The Poisson's ratio and estimated Vickers hardness of 9 crystals of space group Cm that contain carbon are shown below. They were computed with UPET at the PET-MAD-S 1.6 level. The mean atomic mass comes from the formula alone, not from the calculations.

```json
[
  {"crystal": "Si4GeC5", "Poisson's ratio": 0.1685, "mean atomic mass (u)": 24.50, "estimated Vickers hardness (GPa)": 25.81},
  {"crystal": "Si4SnC5", "Poisson's ratio": 0.1827, "mean atomic mass (u)": 29.11, "estimated Vickers hardness (GPa)": 23.66},
  {"crystal": "Si5GeSnC5", "Poisson's ratio": 0.2152, "mean atomic mass (u)": 32.65, "estimated Vickers hardness (GPa)": 18.27},
  {"crystal": "Si3Ge2SnC2", "Poisson's ratio": 0.2430, "mean atomic mass (u)": 46.53, "estimated Vickers hardness (GPa)": 9.88},
  {"crystal": "Si4Ge4SnC", "Poisson's ratio": 0.2369, "mean atomic mass (u)": 53.36, "estimated Vickers hardness (GPa)": 8.26},
  {"crystal": "Si2Ge2SnC", "Poisson's ratio": 0.2613, "mean atomic mass (u)": 55.36, "estimated Vickers hardness (GPa)": 7.90},
  {"crystal": "Si8GeSn6C", "Poisson's ratio": 0.2848, "mean atomic mass (u)": 63.85, "estimated Vickers hardness (GPa)": 5.13},
  {"crystal": "GeSn2C", "Poisson's ratio": 0.2719, "mean atomic mass (u)": 80.52, "estimated Vickers hardness (GPa)": 6.47},
  {"crystal": "Ge2Sn3C", "Poisson's ratio": 0.2833, "mean atomic mass (u)": 85.57, "estimated Vickers hardness (GPa)": 4.95}
]
```

The estimated Vickers hardness and the mean atomic mass tend to move in opposite directions. A higher estimated Vickers hardness usually goes with a lower mean atomic mass. GeSn2C goes against this tendency when set beside Si8GeSn6C. Its estimated Vickers hardness is higher (6.47 GPa against 5.13 GPa). Its mean atomic mass is higher (80.52 u against 63.85 u). Of the crystals in the table, Si4GeC5 has the highest estimated Vickers hardness, at 25.81 GPa. Ge2Sn3C has the lowest, at 4.95 GPa.